For 12 crystals of four elements, the densities of states near the Fermi level were calculated in FLEUR with PW91. The results are tabulated here. Structures: relaxed with PBE before these calculations. Unlike the other columns, the mean atomic mass follows directly from the formula.

```
crystal	mean atomic mass (u)	DOS within 0.2 eV of the Fermi level (states/eV per atom)
Cs2BaZrS4 (P-3m1)	77.83	1.037
Nb4PC2S (P-6m2)	57.34	0.428
NaScInHg (P4/nmm)	95.84	0.564
Al4CoAgRu2 (R-3m)	59.61	0.422
Zr3Ru2WSi3 (Amm2)	82.66	0.392
ZrInCN (P4/mmm)	58.02	0.210
Ta2NbCN2 (P3m1)	82.47	0.409
Zr4HgGeC2 (P-6m2)	82.77	0.472
YCoCuP2 (I-4m2)	54.67	0.343
ZrWMo2N4 (P-3m1)	65.37	0.387
Co2Cu4PdPt (P4mm)	84.19	0.743
TiInCN (P4/mmm)	47.18	0.326
```

For Cs2BaZrS4 the density of states near the Fermi level is 1.037 states/eV per atom, the highest density of states near the Fermi level listed. For ZrInCN it is 0.210 states/eV per atom, the lowest density of states near the Fermi level listed. Where the density of states near the Fermi level is higher, the mean atomic mass is usually higher too. One case against the trend: for Cs2BaZrS4 the density of states near the Fermi level is 1.037 states/eV per atom and the mean atomic mass is 77.83 u, for Zr4HgGeC2 the density of states near the Fermi level is 0.472 states/eV per atom and the mean atomic mass is 82.77 u. The higher density of states near the Fermi level here comes with the lower mean atomic mass. Mean density of states near the Fermi level: 0.333 states/eV per atom for the 4 crystals that contain nitrogen, 0.550 states/eV per atom for the rest.

Whether each crystal can actually be made is not settled by these calculations. Some are known only on paper.